### The Debye temperature, Young's modulus and elastic constant C12 of crystals of space group F-43m that contain silicon as calculated

For 8 crystals of space group F-43m that contain silicon, the following table gives the Debye temperature, Young's modulus and elastic constant C12. These values come from calculations with PET-OMat-S, carried out in UPET 0.3.1.

```
crystal   elastic Debye temperature (K)  Young's modulus (GPa)  C12 (GPa)
CoW2Si                           283.71                  155.1      219.5
BeFeNiSi                         630.30                  273.9      179.4
Mn2CoSi                          587.28                  291.9      159.4
Hf5SiN8                          438.29                  239.9      154.8
Zr5SiN8                          585.51                  243.7      149.9
SiGe5N8                          816.49                  409.1      141.7
Ti2CoSi                          400.98                  124.0      129.7
SiGeO4                           519.60                  111.0      112.5
```

- The Debye temperature ranges from 283.71 K for CoW2Si up to 816.49 K for SiGe5N8, so these two crystals mark the lowest and the highest Debye temperature in the table.
- If we order the crystals by Young's modulus, we see that those with a higher Young's modulus mostly also have a higher Debye temperature, though not in every case.
- Compare CoW2Si with SiGeO4: CoW2Si has the higher Young's modulus, 155.1 GPa against 111.0 GPa, while its Debye temperature of 283.71 K is lower than the 519.60 K of SiGeO4.
- Among the crystals in the table, 3 contain cobalt. Their mean Debye temperature is 423.99 K, whereas the mean for the others is 598.04 K.